The table lists surface energy and mean nearest-neighbour distance for 8 films with (110) faces, calculated with PET-OMat-S in UPET.

| crystal | crystal structure | film | surface energy (J/m²) | mean nearest-neighbour distance (Å) |
|---|---|---|---|---|
| TaNiSi(110) | half-Heusler | 7.9 Å | 1.8 | 2.3900 |
| MnFe2Co(110) | P4/mmm | 3.9 Å | 2.4 | 2.3902 |
| InNi(110) | CsCl type | 8.8 Å | 0.9 | 2.6742 |
| NiPd(110) | P4/mmm | 11.5 Å | 1.8 | 2.5873 |
| In2Ge2O7(110) | C2/m | 5.3 Å | 0.8 | 1.8427 |
| LiSi2N3(110) | Cmc2_1 | 13.7 Å | 1.6 | 1.7591 |
| Ca2LiMg(110) | Heusler | 11.2 Å | 0.4 | 3.3235 |
| Ti2NbN3(110) | I4/mmm | 8.6 Å | 0.9 | 2.0864 |

With 2.4 J/m², MnFe2Co(110) tops the table in surface energy. At the bottom is Ca2LiMg(110), with 0.4 J/m². Across these crystals, the mean nearest-neighbour distance says little about the surface energy.